For 6 crystals of space group Cm that contain phosphorus, the table reports band gaps as obtained from calculations with PBE0@PBE. These calculations were carried out in GPAW. All calculations start from structures that had been relaxed with PBE+D3(BJ). The mean atomic mass requires no calculation beyond the formula of each crystal.

<table>
<tr><th>crystal</th><th>mean atomic mass (u)</th><th>band gap (eV)</th></tr>
<tr><td>AlB7P2N6</td><td>15.54</td><td>2.25</td></tr>
<tr><td>AlB3PN3</td><td>16.55</td><td>2.89</td></tr>
<tr><td>GaB3PN3</td><td>21.89</td><td>3.07</td></tr>
<tr><td>SiGeP2</td><td>40.67</td><td>1.33</td></tr>
<tr><td>SiGe5P6</td><td>48.09</td><td>1.24</td></tr>
<tr><td>GaAsP2</td><td>51.65</td><td>1.14</td></tr>
</table>

In most cases, a higher mean atomic mass goes with a smaller band gap. One exception concerns GaB3PN3 and AlB7P2N6. Of the two, GaB3PN3 has the higher mean atomic mass, at 21.89 u compared with 15.54 u. Its band gap of 3.07 eV is nevertheless larger than the 2.25 eV found for AlB7P2N6.

Averaged over the 3 crystals that contain boron, the band gap is 2.74 eV. For the rest of the table the mean is 1.24 eV. Across the table, the band gap is largest for GaB3PN3 and smallest for GaAsP2. The two values are 3.07 eV and 1.14 eV.